**Calculated density of states near the Fermi level, net spin moment per atom and work function of films that contain iron**

For this exercise I calculated the density of states near the Fermi level, net spin moment per atom and work function of 12 films that contain iron with PBE, running CP2K 2026.2, and collected the results in the table below. I took crystal structures that had already been relaxed with PBEsol.

| crystal | crystal structure | film | DOS within 0.2 eV of the Fermi level (states/eV per atom) | net moment per atom (μB) | work function (eV) |
|---|---|---|---|---|---|
| FeB4(010) | Pnnm | 5.3 Å | 0.386 | 0.1 | 5.879 |
| Fe3B10P2(010) | – | 8 Å, P at the surface | 0.323 | 0.1 | 5.216 |
| Fe2NiPt(110) | Pmmm | 6.4 Å | 0.810 | 1.7 | 4.962 |
| FeCo(010) | – | 8 Å, Fe at the surface | 0.854 | 2.3 | 4.766 |
| FeNi3Pd(100) | – | 7 Å, Pd at the surface | 1.009 | 1.0 | 4.695 |
| Al2Fe3Ni5(101) | – | 10 Å, Al at the surface | 0.640 | 1.0 | 4.567 |
| GaFe3(110) | Fm-3m | 4.0 Å | 0.954 | 1.9 | 4.482 |
| AlFe3Co2(110) | P4/mmm | 3.9 Å | 0.703 | 1.9 | 4.475 |
| FeNi(110) | P4/mmm | 8.7 Å | 0.820 | 1.7 | 4.263 |
| Ga2Fe5B3(001) | – | 7 Å, Ga at the surface | 0.615 | 0.7 | 4.222 |
| Fe2Ni3PdB3(010) | – | 8 Å, Pd at the surface | 0.650 | 0.5 | 4.172 |
| SrFeCuO3(010) | Amm2 | 3.9 Å | 0.306 | 0.6 | 3.861 |

- On the whole, density of states near the Fermi level rises with net spin moment per atom in this table, though not in every case.
- Among the exceptions I count AlFe3Co2(110) and FeNi3Pd(100). Here the crystal with the larger net spin moment per atom, AlFe3Co2(110) (1.9 μB against 1.0 μB), has the lower density of states near the Fermi level (0.703 states/eV per atom against 1.009 states/eV per atom).
- Averaged over the 4 crystals that contain boron, the net spin moment per atom is 0.3 μB, against 1.5 μB for the rest.